## On the Young's modulus, Debye temperature and longitudinal speed of sound of crystals that contain tellurium

For 12 crystals that contain tellurium, the Young's modulus, Debye temperature and longitudinal speed of sound were computed with UPET using PET-OMat-S. The values are collected in the table below.

| crystal | Young's modulus (GPa) | elastic Debye temperature (K) | longitudinal speed of sound (km/s) |
|---|---|---|---|
| HgPbTe2 (P4/mmm) | 41.2 | 141 | 2.71 |
| MgHg5Te3Se3 (P3m1) | 34.5 | 142 | 2.79 |
| HgZnTe2 (R3m) | 42.4 | 163 | 3.00 |
| SnPb2Te2Se (P-3m1) | 51.9 | 172 | 3.04 |
| Ge2SnTe2Se (Cm) | 40.2 | 179 | 2.94 |
| MgZnCd2Te3S (P1) | 42.7 | 193 | 3.56 |
| Hf4Te3S5 (Cm) | 59.0 | 211 | 3.25 |
| Mn2FeTe3 (R32) | 59.5 | 222 | 3.05 |
| Zn3Te2Se (Imm2) | 57.4 | 224 | 3.78 |
| Ir3Te5Se (Cm) | 108.0 | 236 | 3.75 |
| MgZnCd2TeS3 (P1) | 51.2 | 239 | 4.21 |
| B2TeS2 (I4_1md) | 133.3 | 467 | 5.97 |

The highest Young's modulus in the table, 133.3 GPa, belongs to B2TeS2, whereas MgHg5Te3Se3 has the lowest, 34.5 GPa. Crystals with a higher Debye temperature tend to have a higher Young's modulus as well.

The tendency is not without exceptions. Thus MgZnCd2TeS3 has a higher Debye temperature than Hf4Te3S5 (239 K against 211 K), yet its Young's modulus is lower: 51.2 GPa compared with 59.0 GPa. Consider Ir3Te5Se and MgZnCd2TeS3. Their Debye temperature is practically the same, 236 K against 239 K, but their Young's modulus is not, at 108.0 GPa against 51.2 GPa. Taken together, the 3 crystals that contain mercury reach a mean Young's modulus of 39.4 GPa. For the remaining crystals the mean is 67.0 GPa.